### Computed substitution energy and distance to the site's neighbours of selected boron-doped crystals that contain oxygen

Using MACE-MPA-0 in MACE 0.3.16, I worked out the substitution energy and distance to the site's neighbours for 20 boron-doped crystals that contain oxygen, and these calculated values make up the table below.

```
crystal     crystal structure                     defect  substitution energy (eV)  mean distance to neighbours (Å)
Zr3O                     R-3c  B-doped, cell of 32 atoms                     4.987                           2.3429
Mg6SnPbO2               Fm-3m  B-doped, cell of 30 atoms                     6.933                           2.2831
ZnSnO3                    R-3  B-doped, cell of 40 atoms                    -0.133                           2.2129
LiNbO3                    R3c  B-doped, cell of 40 atoms                     0.481                           2.1797
KNb4O5F                P4/mmm  B-doped, cell of 33 atoms                     5.840                           2.1410
SiGeO4                 I4_1md  B-doped, cell of 36 atoms                     1.198                           1.9640
SnSiO4                   Cmmm  B-doped, cell of 24 atoms                     3.456                           1.9526
Si2N2O                 Cmc2_1  B-doped, cell of 30 atoms                     1.603                           1.5657
SiGeN2O                  P2_1  B-doped, cell of 30 atoms                     1.628                           1.5640
MgZn3Cd2O6               P3m1  B-doped, cell of 36 atoms                    -0.805                           1.5473
ZrSiO4                 I4_1/a  B-doped, cell of 60 atoms                     3.536                           1.5254
Zn2SiO4                 I-42d  B-doped, cell of 28 atoms                     2.932                           1.5065
CaSiO3                    P-1  B-doped, cell of 30 atoms                     3.288                           1.5010
MgHfSi2O7                  C2  B-doped, cell of 33 atoms                     2.799                           1.4937
SiO2                       C2  B-doped, cell of 24 atoms                     3.682                           1.4851
BeTeO4                    I-4  B-doped, cell of 30 atoms                    -0.067                           1.4803
SiCO4                  C222_1  B-doped, cell of 24 atoms                     2.643                           1.4800
HfSiO4                  F-43m  B-doped, cell of 24 atoms                     3.604                           1.4788
TiSiO4                   P321  B-doped, cell of 36 atoms                     3.662                           1.4667
CaZnC2O6                  R-3  B-doped, cell of 40 atoms                    -1.356                           1.3843
```

The substitution energy is highest for B-doped Mg6SnPbO2, at 6.933 eV, and lowest for B-doped CaZnC2O6, at -1.356 eV. No clear trend links the substitution energy to the distance to the site's neighbours in this set of results. Averaged over the 4 crystals that contain zinc, the substitution energy is 0.159 eV, compared with 3.080 eV for the rest. With nearly equal distance to the site's neighbours, 1.5473 Å for B-doped MgZn3Cd2O6 and 1.5254 Å for B-doped ZrSiO4, the two crystals still have a clearly different substitution energy, -0.805 eV and 3.536 eV. The defects are neutral, and their energies are given for atoms exchanged with the pure elements.